# Computed reflectance at 589 nm and band gap of selected crystals that contain silicon

The table lists the reflectance at 589 nm and band gap of 6 crystals that contain silicon, calculated with LAK in VASP. Mean atomic mass is taken from the formula, not from the calculations.

```
crystal            mean atomic mass (u)  reflectance at 589 nm (%)  band gap (eV)
SiO2 (P3_221)                        20                        4.5          6.548
MgSiO3 (Cmcm)                        20                        7.2          6.193
ZnSiO3 (R3c)                         28                        9.2          4.628
CuSiAsS (R3m)                        50                       29.1          0.597
Hf5Si3 (P6_3/mcm)                   122                       51.8          0.000
Ti5Si3 (P6_3/mcm)                    40                       57.4          0.000
```

SiO2 sits at the bottom in reflectance at 589 nm with 4.5 %. Ti5Si3 sits at the top with 57.4 %. In most cases, the band gap is smaller where the reflectance at 589 nm is higher. Averaged over the 3 crystals that contain oxygen, the reflectance at 589 nm is 7.0 %. Averaged over the others, it is 46.1 %.